**Density and mean nearest-neighbour distance of crystals of four elements**

We calculate the density and mean nearest-neighbour distance of 9 crystals of four elements. We use rev-vdW-DF2 and run the calculations in CP2K. The table below shows the results. We list the mean atomic mass for comparison. It comes from the formula, not from the calculations.

```
crystal,density (g/cm³),mean atomic mass (u),mean nearest-neighbour distance (Å)
TiCu2AgW (I4mm),10.6,93.3,2.696
LaYRh6Sn4 (P6/mmm),8.9,110.0,2.787
NbW3Se7S (Pm),8.0,102.4,2.560
Ta2Mo2Si7Ge (P4mm),7.9,68.6,2.641
MoSnSe2S2 (R3m),5.5,72.8,2.584
AlIn3Sb3N (R3m),5.5,93.8,2.363
HfTiN2Cl2 (P2_1/m),5.0,54.2,2.189
Ti2NbSnS8 (P-1),3.8,47.0,2.466
SiSnS2F2 (Pmn2_1),3.3,41.5,2.017
```

The density and the mean nearest-neighbour distance tend to rise together. A higher density usually goes with a larger mean nearest-neighbour distance. An exception is TiCu2AgW against LaYRh6Sn4. Its density is higher (10.6 g/cm³ against 8.9 g/cm³), yet its mean nearest-neighbour distance is smaller (2.696 Å against 2.787 Å). Group the crystals. Those that contain sulfur (4 of them) average 5.2 g/cm³ in density. The remaining ones average 7.6 g/cm³.